Below, 12 cadmium-doped crystals are compared by their distance to the site's neighbours and change in volume per atom. Every entry is a calculated result, obtained with MACE-MPA-0+D3(BJ) in MACE.

| crystal | crystal structure | defect | mean distance to neighbours (Å) | change in volume (%) |
|---|---|---|---|---|
| Al2SiO5 | P-1 | Cd-doped, cell of 32 atoms | 2.1774 | 5.63 |
| ScAlGaN3 | P3m1 | Cd-doped, cell of 36 atoms | 2.2243 | 2.36 |
| Sc3AlN4 | R-3m | Cd-doped, cell of 32 atoms | 2.2835 | 3.54 |
| In2O3 | R-3c | Cd-doped, cell of 30 atoms | 2.3221 | 1.16 |
| Ga2SeS | P-6m2 | Cd-doped, cell of 32 atoms | 2.5403 | 1.21 |
| MnAlFe2 | Immm | Cd-doped, +0.75% biaxial strain in the (100) plane, cell of 32 atoms | 2.5522 | 1.21 |
| GaInS2 | P-6m2 | Cd-doped, cell of 32 atoms | 2.5864 | −0.83 |
| Al2Ga3As5 | R3m | Cd-doped, cell of 30 atoms | 2.6025 | 1.69 |
| BiSBr | Pnma | Cd-doped, cell of 24 atoms | 2.7306 | −0.55 |
| GaTlTeSe | P-6m2 | Cd-doped, cell of 32 atoms | 2.7584 | 1.59 |
| Cs2AgBiBr6 | Fm-3m | Cd-doped, cell of 40 atoms | 2.7970 | 0.97 |
| GaIn3Te2Se2 | P3m1 | Cd-doped, cell of 32 atoms | 2.8173 | −0.17 |

The table shows a tendency for the distance to the site's neighbours to decrease as the change in volume per atom increases. The tendency does not hold for Cd-doped Al2Ga3As5 and Cd-doped In2O3: Cd-doped Al2Ga3As5 has the larger change in volume per atom, 1.69 % against 1.16 %, but a larger distance to the site's neighbours, 2.6025 Å against 2.3221 Å. The distance to the site's neighbours ranges from 2.1774 Å for Cd-doped Al2SiO5 to 2.8173 Å for Cd-doped GaIn3Te2Se2. The 5 crystals that contain aluminium have a mean distance to the site's neighbours of 2.3680 Å. For the others, the mean is 2.6503 Å.